Computed maximum atomic spin moment and formation energy of crystals of three elements

Below are the maximum atomic spin moment and formation energy of 15 crystals of three elements, all calculated with PBE using Quantum ESPRESSO.

```
crystal            max. spin moment of an atom (μB)  formation energy (eV/atom)
Ag4PtIr3 (P-6m2)                              0.359                       0.280
NiCu2Ir (P3m1)                                0.619                       0.075
Fe8CN (Fm-3m)                                 2.771                       0.024
CoNi2Cu (P-6m2)                               1.805                       0.023
Al2CoCu2 (R3m)                                1.180                       0.007
MnAlRu6 (P4/mmm)                              2.127                       0.000
FeNiIr2 (P4/mmm)                              2.806                      -0.034
Mn2FePd9 (P4/mmm)                             3.948                      -0.201
V6AuSi (Pm-3)                                 0.243                      -0.246
NiMo6Se8 (R-3)                                0.484                      -0.413
Cu2SeO5 (C2/m)                                0.351                      -0.539
VMnN2 (R-3m)                                  2.484                      -0.577
MnAsO4 (Cmcm)                                 3.182                      -1.306
MgMnO2 (P3m1)                                 3.933                      -1.952
Sr2VO4 (I4/mmm)                               0.622                      -2.763
```

Across the table, the formation energy and the maximum atomic spin moment vary without a clear pattern between them. For the crystals that contain oxygen, 4 in all, the mean formation energy comes to -1.640 eV/atom, against -0.097 eV/atom for the remaining ones.